Crystals of space group R-3m: formation energy, transverse speed of sound and Poisson's ratio

The formation energy, transverse speed of sound and Poisson's ratio given here for 8 crystals of space group R-3m came from PET-OMAD-S calculations run in UPET 0.3.1.

```
crystal  formation energy (eV/atom)  transverse speed of sound (km/s)  Poisson's ratio
CuRu                          0.303                               2.7           0.3388
MgCu3                         0.121                               2.1           0.3622
Cu2AgPt                      −0.018                               2.1           0.3440
MgHfBi2                      −0.128                               1.5           0.3308
Ta2MoB6                      −0.589                               4.0           0.2317
MgPb3S4                      −0.750                               2.0           0.3039
HfV2B6                       −0.821                               5.4           0.1525
TiNb2B6                      −0.911                               5.8           0.1616
```

Where the formation energy was higher, the Poisson's ratio was mostly higher too. An example that did not follow was CuRu against MgCu3. The formation energy was 0.303 eV/atom for CuRu and 0.121 eV/atom for MgCu3, yet the Poisson's ratio of CuRu (0.3388) was lower than that of MgCu3 (0.3622). The 3 crystals that contain copper averaged 0.135 eV/atom in formation energy, while all other crystals averaged −0.640 eV/atom. The highest formation energy in the table belonged to CuRu (0.303 eV/atom), the lowest to TiNb2B6 (−0.911 eV/atom).